This screening covered 7 crystals that contain lithium. Their formation energy, band gap and effective electron mass were computed with TM in VASP and are collected in the table.

| crystal | structure | formation energy (eV/atom) | band gap (eV) | electron mass (mₑ) |
|---|---|---|---|---|
| LiGaC | half-Heusler | 0.07 | 0.856 | 0.29 |
| KLiNb2O6 | R3 | -2.59 | 3.142 | 1.47 |
| LiInS2 | I-42d | -1.01 | 2.428 | 0.31 |
| LiAlC | half-Heusler | -0.15 | 0.740 | 0.26 |
| Li2SnTe3 | Imm2 | -0.58 | 0.622 | 0.27 |
| Li2SiTe3 | Imm2 | -0.51 | 0.299 | 0.31 |
| LiInO2 | R-3m | -1.86 | 2.411 | 0.32 |

The formation energy ranges from -2.59 eV/atom for KLiNb2O6 to 0.07 eV/atom for LiGaC. Where the formation energy is higher, the effective electron mass is usually smaller. The trend has exceptions. LiGaC has a higher formation energy than LiAlC (0.07 eV/atom against -0.15 eV/atom), yet its effective electron mass, 0.29 mₑ, is larger than that of LiAlC, 0.26 mₑ.